Let us work through a set of 7 crystals of two elements. Their band gaps were calculated with Elk at the AM05 level and are listed below. The structures used here were relaxed beforehand with PBE+D3(BJ). The mean atomic mass listed here follows from the formula and does not depend on the calculations.

| crystal | band gap (eV) | mean atomic mass (u) |
|---|---|---|
| HfTe2 (CdI2 type) | 0.00 | 144.56 |
| TaS2 (R3m) | 0.00 | 81.69 |
| SbTe (P-3m1) | 0.00 | 124.68 |
| HfSe2 (CdI2 type) | 0.21 | 112.14 |
| HfS2 (CdI2 type) | 0.77 | 80.87 |
| WS2 (R3m) | 0.88 | 82.65 |
| SiC (P6_3/mmc) | 1.00 | 20.05 |

Going down the group in the series HfS2 0.77 eV, HfSe2 0.21 eV, HfTe2 0.00 eV, the band gap drops steadily from one crystal to the next. Now compare mean atomic mass with band gap. On the whole, the crystals with a higher mean atomic mass are the ones whose band gap is smaller.

Compare HfSe2 and TaS2. HfSe2 has the higher mean atomic mass, 112.14 u against 81.69 u. But its band gap, 0.21 eV, is larger than the 0.00 eV of TaS2. A useful pair to look at is TaS2 and HfS2. With a mean atomic mass of 81.69 u and 80.87 u they are close, yet the band gap is 0.00 eV for TaS2 and 0.77 eV for HfS2.